This table lists the ionisation energy, electron affinity and band gap of 9 films that contain fluorine, which I calculated with HSE06@PBE in GPAW 26.7.0. The geometries were relaxed with r2SCAN in a separate step before I ran these calculations.

\begin{tabular}{lrrrrr}
\hline
crystal & crystal structure & film & ionisation energy (eV) & electron affinity (eV) & band gap (eV) \\
\hline
Cs2SiF6(110) & Fm-3m & 12.5 Å & 9.528 & 1.1 & 8.5 \\
CaF2(010) & Pmc2\_1 & 4.2 Å & 10.362 & 2.0 & 8.4 \\
SrF2(111) & fluorite & 13.2 Å & 9.498 & 1.1 & 8.4 \\
LuOF(0001) & R-3m & 18.6 Å & 7.859 & 1.7 & 6.2 \\
NaMoO3F(010) & P2\_1/m & 3.7 Å & 9.187 & 3.5 & 5.7 \\
Rb2SiF6(110) & Fm-3m & 12.2 Å & 9.866 & 1.1 & 8.7 \\
NaBF4(001) & Cmcm & 10.3 Å & 11.116 & 1.1 & 10.0 \\
MgF2(101) & rutile & 7.7 Å & 10.174 & 1.9 & 8.3 \\
NaBiF4(11-20) & R-3m & 8.0 Å & 7.566 & 1.7 & 5.8 \\
\hline
\end{tabular}

The band gap is largest for NaBF4(001), at 10.0 eV, and smallest for NaMoO3F(010), at 5.7 eV. On the whole, a larger electron affinity goes with a smaller band gap in this table. Compare CaF2(010) with LuOF(0001). With 2.0 eV against 1.7 eV, CaF2(010) has a larger electron affinity, yet its band gap of 8.4 eV is larger than the 6.2 eV of LuOF(0001).